Crystals of space group R-3: elastic constant C33, elastic constant C13 and formation energy

Calculated values of elastic constant C33, elastic constant C13 and formation energy for 14 crystals of space group R-3 follow. Method: MACE-MPA-0, program: MACE 0.3.16.

```
crystal    C33 (GPa)  C13 (GPa)  formation energy (eV/atom)
Bi2TeO6        75.70      -4.08                      -1.286
ZnGeSe3        19.42       8.47                      -0.257
ZnSiCl6        71.37      18.74                      -1.004
Mg3FeS8       121.45      42.20                      -0.742
Co2Te3         94.41      43.26                      -0.197
La2TiSnO6     107.67      47.45                      -2.952
CuHgC2O6      112.80      63.23                      -1.116
TiHgB2O6      124.29      66.58                      -2.306
LaMg2SbO6     225.26      70.31                      -2.570
MgZrO3        208.39      76.57                      -3.205
MgHfO3        218.52      76.84                      -3.333
MgTiO3        254.18      79.05                      -3.116
Na2NbOsO6     189.39     101.46                      -1.978
Sc3InO6       237.26     105.14                      -3.174
```

Crystals with a higher elastic constant C13 mostly have a higher elastic constant C33 as well. Counterexample: Na2NbOsO6, elastic constant C13 101.46 GPa, elastic constant C33 189.39 GPa, against LaMg2SbO6, elastic constant C13 70.31 GPa, elastic constant C33 225.26 GPa. The elastic constant C13 is higher for Na2NbOsO6, the elastic constant C33 lower. The series MgTiO3 254.18 GPa, MgZrO3 208.39 GPa, MgHfO3 218.52 GPa shows the elastic constant C33 going up and down along the group.